# Computed lattice parameter a, density, band gap and formation energy for a set of crystals of space group Cmmm that contain oxygen

Calculations with revPBE in SIESTA supply the lattice parameter a, density, band gap and formation energy of the 18 crystals of space group Cmmm that contain oxygen shown below. Band gaps from revPBE tend to be smaller than experimental values.

| crystal | a (Å) | density (g/cm³) | band gap (eV) | formation energy (eV/atom) |
|---|---|---|---|---|
| TaIrO4 | 6.6051 | 10.387 | 0.00 | −1.6902 |
| HfWO4 | 6.8392 | 9.526 | 0.00 | −2.4382 |
| HfTi2Pb3O9 | 5.7373 | 8.571 | 2.15 | −2.3035 |
| NbWO4 | 7.0614 | 8.007 | 0.00 | −2.1297 |
| ZrTi2Pb3O9 | 5.7518 | 7.792 | 2.12 | −2.2827 |
| TaNbO4 | 7.0622 | 7.710 | 0.00 | −2.5289 |
| VWO4 | 6.6517 | 7.512 | 0.00 | −2.1333 |
| BaTi3Pb2O9 | 5.6770 | 7.184 | 1.74 | −2.5162 |
| TaVO4 | 6.6261 | 7.164 | 0.00 | −2.5802 |
| TiTaO4 | 6.6909 | 6.996 | 0.00 | −2.8406 |
| NbRu3O8 | 6.6539 | 6.471 | 0.00 | −1.3682 |
| GeSnO4 | 6.6004 | 6.099 | 0.00 | −1.3723 |
| SnSiO4 | 6.3720 | 5.537 | 1.24 | −1.7061 |
| BaSr2Ti3O9 | 5.6505 | 5.221 | 1.74 | −3.1150 |
| NbVO4 | 6.6444 | 5.072 | 0.00 | −2.4804 |
| SiGeO4 | 6.1734 | 4.997 | 2.13 | −1.8079 |
| BaCa2Ti3O9 | 5.6078 | 4.515 | 1.75 | −3.0601 |
| TiSiO4 | 6.3178 | 4.072 | 1.04 | −2.6080 |

The lattice parameter a generally decreases as the band gap increases. Where the band gap is larger, the lattice parameter a is for the most part smaller. An exception is found in SiGeO4 and BaSr2Ti3O9. The band gap of SiGeO4 is larger (2.13 eV against 1.74 eV), but its lattice parameter a, at 6.1734 Å, is larger than that of BaSr2Ti3O9, at 5.6505 Å.